# Results for crystals of space group F-43m: minimum optical phonon frequency and Fermi velocity

Below you will find minimum optical phonon frequency and Fermi velocity of 11 crystals of space group F-43m. The numbers come from optB88-vdW calculations run in SIESTA 5.4.2.

```
crystal,min. optical phonon at Γ (cm⁻¹),mean Fermi velocity (×10⁵ m/s)
MgAgPdSn,78,10.21
MgCuPdSn,79,10.89
LiMgAuSn,104,8.54
AgAu2Pd,111,9.37
LiMgAgSn,113,9.26
LiMgPdSn,121,9.59
Li2GaAu,127,10.21
Li2GaPd,138,8.41
Li2GaPt,139,8.45
Li2GaIr,169,8.07
Li2GaRh,172,7.55
```

Sorting by minimum optical phonon frequency mostly sorts by Fermi velocity in reverse: crystals with a higher minimum optical phonon frequency generally show a lower Fermi velocity. The trend breaks for Li2GaAu and LiMgAuSn. With 127 cm⁻¹ against 104 cm⁻¹, the minimum optical phonon frequency of Li2GaAu is higher, while its Fermi velocity of 10.21 ×10⁵ m/s is higher than the 8.54 ×10⁵ m/s of LiMgAuSn. Averaged over the 5 crystals that contain gallium, the minimum optical phonon frequency is 149 cm⁻¹. The others average 101 cm⁻¹. Of all the crystals listed, Li2GaRh has the highest minimum optical phonon frequency (172 cm⁻¹) and MgAgPdSn the lowest (78 cm⁻¹).